**Values of maximum gap near the Fermi level, defect formation energy and outward shift of the neighbours for lithium vacancies**

Calculations with PBEsol in GPAW yield the maximum gap near the Fermi level, defect formation energy and outward shift of the neighbours of the 8 lithium vacancies in the table.

| crystal | crystal structure | defect | max. gap near the Fermi level (eV) | defect formation energy (eV) | mean outward shift of neighbours (Å) |
|---|---|---|---|---|---|
| LiBr | wurtzite | Li vacancy, cell of 35 atoms | 4.72 | 4.46 | -0.02 |
| LiAlH4 | I4_1/a | Li vacancy, cell of 59 atoms | 3.46 | 3.56 | 0.03 |
| Li6BrCl5 | P2/m | Li vacancy (site 4 of 4), cell of 23 atoms | 5.95 | 4.55 | 0.07 |
| LiH | R-3m | Li vacancy, −2.4% biaxial strain in the (111) plane, cell of 53 atoms | 2.82 | 2.19 | 0.11 |
| BaLiH3 | cubic perovskite | Li vacancy, cell of 39 atoms | 1.99 | 3.19 | 0.11 |
| Sr2Li2TeC | Pmn2_1 | Li vacancy (11-fold site), cell of 23 atoms | 0.37 | 1.15 | 0.21 |
| BaLi3GaTe4 | P-43m | Li vacancy, cell of 35 atoms | 0.85 | 1.16 | 0.23 |
| SrLi4Se2I2 | P4/mmm | Li vacancy, cell of 35 atoms | 1.20 | 2.83 | 0.75 |

On the whole, the maximum gap near the Fermi level falls as the outward shift of the neighbours rises, though not in every case. A counterexample is the Li vacancy in SrLi4Se2I2, whose outward shift of the neighbours of 0.75 Å is larger than the 0.21 Å of the Li vacancy in Sr2Li2TeC, while its maximum gap near the Fermi level, 1.20 eV, is larger than the 0.37 eV found for the Li vacancy in Sr2Li2TeC. At the extremes of outward shift of the neighbours stand the Li vacancy in SrLi4Se2I2 with 0.75 Å and the Li vacancy in LiBr with -0.02 Å. All defects are taken as neutral, with energies for atoms exchanged with the pure elements.